### Crystals of space group P3m1 that contain selenium and their calculated density, volume per atom and formation energy

Listed here are 18 crystals of space group P3m1 that contain selenium with their density, volume per atom and formation energy, calculated at the LDA level using CP2K. The mean atomic mass follows directly from the formula and does not depend on the calculations. Not all of these crystals are necessarily possible to make, and calculations of this kind do not settle the question. Some exist only on paper.

```
crystal,density (g/cm³),volume per atom (Å³),formation energy (eV/atom),mean atomic mass (u)
Mg2SeS,2.75,24.12,-1.3010,39.9
Al6In2Te2Se3S3,4.04,25.20,-0.6114,61.2
MgZn2Se3,4.70,23.10,-0.8261,65.3
Ga8Te3Se3S2,5.15,25.04,-0.4800,77.6
Ge4TeSe3S4,5.28,20.53,-0.2155,65.3
Sc2TeSe,5.29,23.29,-1.3265,74.1
Cd6Te2Se3S,5.73,28.94,-0.4719,99.9
Zr4Te3Se3S2,5.85,24.79,-1.1682,87.4
Zn2CdHgSe2S2,5.98,23.12,-0.5864,83.2
Cd4HgSe5,6.27,27.68,-0.4588,104.5
Cd3HgTe2SeS,6.30,29.77,-0.3804,113.0
AlAgSb2Se5,6.35,22.48,-0.3276,85.9
GaInTeSe2,6.45,24.19,-0.3583,94.0
Sb5AsTe3Se3,6.50,27.73,-0.1123,108.6
Cd2SnTeSe2,7.09,24.56,-0.3671,104.8
GaBiTeSe2,7.32,25.59,-0.2717,112.8
BiSbSe2,7.43,27.29,-0.2294,122.2
Hg3TeSe2,8.18,30.02,-0.1681,147.9
```

The formation energy ranges from -1.3265 eV/atom for Sc2TeSe to -0.1123 eV/atom for Sb5AsTe3Se3. A higher density usually goes together with a higher formation energy in this table. Compared with Ge4TeSe3S4, Cd3HgTe2SeS has a higher density, 6.30 g/cm³ against 5.28 g/cm³. Its formation energy, however, is lower: -0.3804 eV/atom for Cd3HgTe2SeS and -0.2155 eV/atom for Ge4TeSe3S4.